This table holds calculated electron affinity, ionisation energy and minimum direct gap for 12 films that contain aluminium. The method was vdW-DF, and the program was SIESTA 5.4.2. The crystal structures were relaxed beforehand with PBEsol.

```
crystal	crystal structure	film	electron affinity (eV)	ionisation energy (eV)	minimum direct gap (eV)
AlGaPN(11-20)	–	8 Å, N at the surface	4.7	4.96	0.218
Al2CdSnSb4(010)	Cm	4.5 Å	3.9	4.86	1.213
AlGaO3(11-20)	R3c	9.8 Å	4.9	7.19	2.330
AlGa3SbAs3(010)	Cm	4.1 Å	3.5	5.10	1.795
AlGaSe3(010)	Cm	3.8 Å	4.0	5.02	1.006
GaAlP2(11-20)	–	8 Å, P at the surface	4.2	5.63	1.812
ScAlGaN3(110)	I4mm	4.3 Å	2.7	4.11	1.371
AlInO3(11-20)	R3c	5.2 Å	4.8	6.51	1.714
GaAlN2(11-20)	P3m1	6.3 Å	3.5	5.88	2.372
Sc2AlN3(10-10)	P-3m1	5.3 Å	3.0	4.71	1.767
AlGaSbP(11-20)	–	8 Å, Sb at the surface	3.9	4.13	0.597
Al3GaS6(010)	Cm	5.4 Å	4.0	5.85	1.803
```

As a rule, though not in every case, the crystals with a larger minimum direct gap also have a higher ionisation energy. The tendency fails for ScAlGaN3(110) and AlGaPN(11-20): minimum direct gap 1.371 eV against 0.218 eV, ionisation energy 4.11 eV against 4.96 eV. The crystal with the larger minimum direct gap, ScAlGaN3(110), has the lower ionisation energy.